**Effective electron mass and formation energy computed for crystals of space group R3m that contain sulfur**

The table lists effective electron mass and formation energy for 6 crystals of space group R3m that contain sulfur, calculated with r2SCAN+rVV10 in VASP.

| crystal | electron mass (mₑ) | formation energy (eV/atom) |
|---|---|---|
| Mg3CdSeS3 | 0.24 | -1.4131 |
| Mo4TeS7 | 0.70 | -0.9505 |
| Al2SeS | 0.50 | -0.9287 |
| Ga2SeS | 0.40 | -0.7333 |
| In2SeS | 0.15 | -0.6887 |
| As2Te2S | 0.10 | 0.0092 |

As the effective electron mass rises, the formation energy mostly falls. The trend does not hold for Al2SeS and Mg3CdSeS3. Al2SeS has the larger effective electron mass, 0.50 mₑ against 0.24 mₑ, but its formation energy is higher, -0.9287 eV/atom against -1.4131 eV/atom.